Computed surface energy and density of states near the Fermi level of films that contain indium

The data set covers 8 films that contain indium. For each crystal it gives surface energy and density of states near the Fermi level, calculated with LDA using SIESTA.

```
crystal	crystal structure	film	surface energy (J/m²)	DOS within 0.2 eV of the Fermi level (states/eV per atom)
GaInBiSb(11-20)	R3m	6.8 Å	0.5	0.1
InSb(100)	I-4m2	8.7 Å	0.6	0.4
AlInSbN(11-20)	R3m	5.8 Å	0.6	0.2
Li5In4(0001)	P-3m1	8.8 Å	0.8	0.3
Li2InPd(110)	F-43m	4.5 Å	1.0	0.4
InAu3(100)	Pmmn	4.7 Å	1.2	0.4
InNiAg(100)	I4mm	9.4 Å	1.5	0.5
In3Ni2(10-10)	P-3m1	3.8 Å	1.7	0.8
```

The density of states near the Fermi level ranges from 0.1 states/eV per atom for GaInBiSb(11-20) to 0.8 states/eV per atom for In3Ni2(10-10). The surface energies mostly follow the densities of states near the Fermi level. A crystal with a higher density of states near the Fermi level usually has a higher surface energy. InSb(100) and Li5In4(0001) are one exception to this. The density of states near the Fermi level of InSb(100) is higher (0.4 states/eV per atom against 0.3 states/eV per atom). Its surface energy is lower (0.6 J/m² against 0.8 J/m²). For the 3 crystals that contain antimony, the density of states near the Fermi level averages 0.2 states/eV per atom. For all others it averages 0.5 states/eV per atom.